**Computed density, maximum zone-centre phonon frequency without LO shift and minimum optical phonon frequency of crystals that contain oxygen**

For 10 crystals that contain oxygen, we calculated the density, maximum zone-centre phonon frequency without LO shift and minimum optical phonon frequency with PET-OMAD-S, using UPET 0.3.1. The results are collected in the table.

```
crystal             density (g/cm³)  max. phonon at Γ, no LO shift (cm⁻¹)  min. optical phonon at Γ (cm⁻¹)
NbBiO4 (P-4m2)                 8.31                                 576.9                          -172.87
HfSO (P2_13)                   8.42                                 595.0                           100.93
InCu3O2 (R-3m)                 6.11                                 598.4                            76.57
SrW2O6 (P-31m)                 7.28                                 635.2                          -123.16
VGaO4 (I-4m2)                  4.69                                 695.6                          -311.09
SrCaSn2O6 (P4/mmm)             5.81                                 802.5                          -205.25
BaCdWMoO8 (I-4)                6.36                                 878.7                            47.39
NbWO5 (I4mm)                   4.62                                 964.6                          -174.30
SiO2 (P4_32_12)                2.24                                1165.6                            34.01
LiNb2HO6 (R3)                  5.02                                1234.3                         -1403.12
```

The density ranges from 2.24 g/cm³ for SiO2 to 8.42 g/cm³ for HfSO. If you compare the density and the maximum zone-centre phonon frequency without LO shift column, you will see that a higher density mostly goes with a lower maximum zone-centre phonon frequency without LO shift. One exception is BaCdWMoO8, whose density of 6.36 g/cm³ is higher than the 4.69 g/cm³ of VGaO4, whilst its maximum zone-centre phonon frequency without LO shift, 878.7 cm⁻¹, is higher than 695.6 cm⁻¹. A further exception appears when LiNb2HO6 is compared with NbWO5. The density of LiNb2HO6 is higher, at 5.02 g/cm³ versus 4.62 g/cm³, while the maximum zone-centre phonon frequency without LO shift of LiNb2HO6 is higher, at 1234.3 cm⁻¹ versus 964.6 cm⁻¹. Compare VGaO4 and NbWO5. Their density is almost equal, at 4.69 g/cm³ and 4.62 g/cm³, while the maximum zone-centre phonon frequency without LO shift is 695.6 cm⁻¹ for VGaO4 and 964.6 cm⁻¹ for NbWO5. Look for negative values among the phonon frequencies below. Each one marks an imaginary frequency, and this means the structure is not stable as it stands.